The Poisson's ratio, transverse speed of sound and effective electron mass of crystals that contain lead

This table holds calculated Poisson's ratio, transverse speed of sound and effective electron mass for 14 crystals that contain lead. The method was PBEsol, and the program was VASP 6.6.1. The mean atomic mass is listed for reference. It was not computed. It is fixed by the formula.

| crystal | structure | Poisson's ratio | transverse speed of sound (km/s) | electron mass (mₑ) | mean atomic mass (u) |
|---|---|---|---|---|---|
| PbCl2 | fluorite | 0.37 | 1.5 | 0.45 | 93 |
| PbClF | P4/nmm | 0.34 | 1.7 | 0.42 | 87 |
| CsPbF3 | cubic perovskite | 0.33 | 1.7 | 0.41 | 79 |
| Ba3PbTe4 | Pm-3m | 0.28 | 1.7 | 0.16 | 141 |
| KPbF3 | cubic perovskite | 0.35 | 1.8 | 0.78 | 61 |
| Cs2CdPbF6 | Fm-3m | 0.33 | 1.9 | 0.66 | 70 |
| Pb3TeSeS | P3m1 | 0.26 | 1.9 | 0.12 | 143 |
| CaPbC2O6 | R-3 | 0.35 | 2.4 | 1.19 | 37 |
| CaPbO3 | R-3 | 0.32 | 2.6 | 0.34 | 59 |
| Ca3PbF8 | Pm-3m | 0.32 | 2.8 | 1.08 | 40 |
| SrSn2PbO6 | Pmm2 | 0.27 | 3.2 | 0.25 | 63 |
| SrHf2PbO6 | Fm-3m | 0.27 | 3.3 | 0.36 | 75 |
| BaSn2PbO6 | P4/mmm | 0.26 | 3.3 | 0.22 | 68 |
| SiPbC2 | P3m1 | 0.23 | 3.5 | 0.12 | 65 |

In this set, PbCl2 has the highest Poisson's ratio: 0.37. SiPbC2 lies at the other end, with 0.23. There is a trend here. As the effective electron mass goes up, the Poisson's ratio tends to go up too. Expect some exceptions.

Not every pair follows the trend. For Ca3PbF8 the effective electron mass is 1.08 mₑ and the Poisson's ratio is 0.32. For PbClF they are 0.42 mₑ and 0.34. So Ca3PbF8 has the larger effective electron mass, but its Poisson's ratio is lower. In this table, 5 crystals contain fluorine. Their mean Poisson's ratio is 0.33. The remaining crystals average 0.29.